# Calculated elastic constant C11, Poisson's ratio and longitudinal speed of sound for crystals that contain sodium

For 11 crystals that contain sodium, the table gives the elastic constant C11, Poisson's ratio and longitudinal speed of sound. These values come from calculations with SevenNet-0, carried out in SevenNet.

```
crystal             C11 (GPa)  Poisson's ratio  longitudinal speed of sound (km/s)
Na2Zn (I4/mcm)           25.6            0.324                                 3.6
NaAlTe2 (P3m1)           27.7            0.386                                 2.6
CsNaF2 (R-3m)            37.7            0.335                                 3.1
NaSbSe2 (R-3m)           65.6            0.303                                 3.6
BaNaTa2O6 (P4/mmm)      290.9            0.289                                 6.2
Na2V3Cl8 (R-3m)          36.6            0.350                                 3.5
NaScF4 (R-3m)           114.1            0.300                                 5.6
Na3AuO (Pm-3m)           63.3            0.249                                 3.6
CsNaPb2F6 (R3)           43.3            0.367                                 2.8
NaCl (rock salt)         49.0            0.271                                 4.6
Na2GaCoO4 (P-3m1)       159.8            0.299                                 5.5
```

The elastic constant C11 spans from 25.6 GPa for Na2Zn up to 290.9 GPa for BaNaTa2O6. The longitudinal speed of sound and the elastic constant C11 tend to move together. A higher longitudinal speed of sound usually comes with a higher elastic constant C11, but not in every case. Na2Zn does not fit this tendency: its longitudinal speed of sound is higher than that of CsNaPb2F6 (3.6 km/s against 2.8 km/s), yet its elastic constant C11 is lower (25.6 GPa against 43.3 GPa). Averaged over the 3 crystals that contain oxygen, the elastic constant C11 comes to 171.3 GPa. For the remaining crystals the mean is 49.9 GPa.